Here we collect 20 point defects in crystals that contain phosphorus and their change in volume per atom and substitution energy. Every value was calculated with PBE, using GPAW.

| crystal | crystal structure | defect | change in volume (%) | substitution energy (eV) |
|---|---|---|---|---|
| In2BAs2P | I-4m2 | Ge-doped, cell of 30 atoms | 3.68 | −1.60 |
| ScAl2P3 | P-6m2 | Se-doped, cell of 24 atoms | 1.13 | −0.62 |
| Al2PN | C222 | Se-doped, +0.8% biaxial strain in the (110) plane, cell of 32 atoms | 0.33 | −0.44 |
| KZnP | P6_3/mmc | Ba-doped, −1% biaxial strain in the (0001) plane, cell of 24 atoms | −0.14 | −0.22 |
| MoP2 | P6_3/mmc | Ta-doped, cell of 24 atoms | 0.82 | 0.03 |
| SrIn2P2 | P6_3/mmc | Ba-doped, cell of 30 atoms | 1.20 | 0.18 |
| InP | zinc blende | S-doped, cell of 32 atoms | 1.22 | 0.19 |
| AlP | Imm2 | S-doped, +0.8% biaxial strain in the (110) plane, cell of 32 atoms | −0.45 | 0.39 |
| Al2B3P5 | R3m | Zn-doped, cell of 30 atoms | −1.19 | 0.53 |
| ZrZnP | P-62m | S-doped, cell of 27 atoms | 0.50 | 0.73 |
| GaP | zinc blende | Se-doped, cell of 32 atoms | 1.85 | 0.76 |
| AlIn2AsP2 | P3m1 | Zn-doped, +1.5% biaxial strain in the (0001) plane, cell of 24 atoms | −0.33 | 1.23 |
| Al2AsP | P3m1 | Zn-doped, cell of 36 atoms | −0.17 | 1.27 |
| BaNaP6 | Cm | Ta-doped, cell of 32 atoms | 2.16 | 1.36 |
| AlInAsP | P3m1 | Ge-doped, cell of 36 atoms | 0.53 | 1.41 |
| SrCuP | P6_3/mmc | Si-doped, cell of 24 atoms | 1.18 | 1.41 |
| Ca3Ag3BiP2 | P-6 | Si-doped, cell of 27 atoms | 0.62 | 1.50 |
| Li3PSe4 | I-42m | Zn-doped, cell of 32 atoms | 0.08 | 1.66 |
| BP | I-4m2 | Si-doped, +1.6% biaxial strain in the (001) plane, cell of 32 atoms | −0.01 | 1.69 |
| Zn2PBr | R3m | Si-doped, +1% biaxial strain in the (0001) plane, cell of 28 atoms | 1.42 | 1.73 |

In terms of change in volume per atom, Zn-doped Al2B3P5 sits at the low end with −1.19 % and Ge-doped In2BAs2P at the high end with 3.68 %. There is no clear pattern linking the substitution energy to the change in volume per atom in this table. Averaged over the 7 crystals that contain aluminium, the change in volume per atom is −0.02 %. For the rest it is 1.12 %. For the defect energies, atoms are exchanged with the pure elements, and the defects carry no charge.